Values of density, mean nearest-neighbour distance and elastic constant C44 for 9 crystals that contain magnesium are given below. They were computed with LAMMPS using EAM.

```
crystal	density (g/cm³)	mean nearest-neighbour distance (Å)	C44 (GPa)
MgPd2Pt5 (I4/mmm)	16.558	2.7455	70.1
MgAlAu2 (P6_3/mmc)	9.578	2.7792	18.6
MgAg2 (cubic Laves)	6.800	2.9049	33.2
Mg3Ag13 (P4mm)	8.550	2.9127	37.2
MgAg3 (Cu3Au type)	7.948	2.9510	36.4
MgZr2Ti (P4/mmm)	4.998	3.0338	51.5
Mg7Ti (Fm-3m)	2.083	3.1318	32.4
Mg7Ta (Fm-3m)	3.332	3.1392	34.8
MgZr3 (Cu3Au type)	5.494	3.1696	53.3
```

Of all entries, MgPd2Pt5 has the highest elastic constant C44, at 70.1 GPa, and MgAlAu2 the lowest, at 18.6 GPa. In this table, density does not follow elastic constant C44 in any clear way.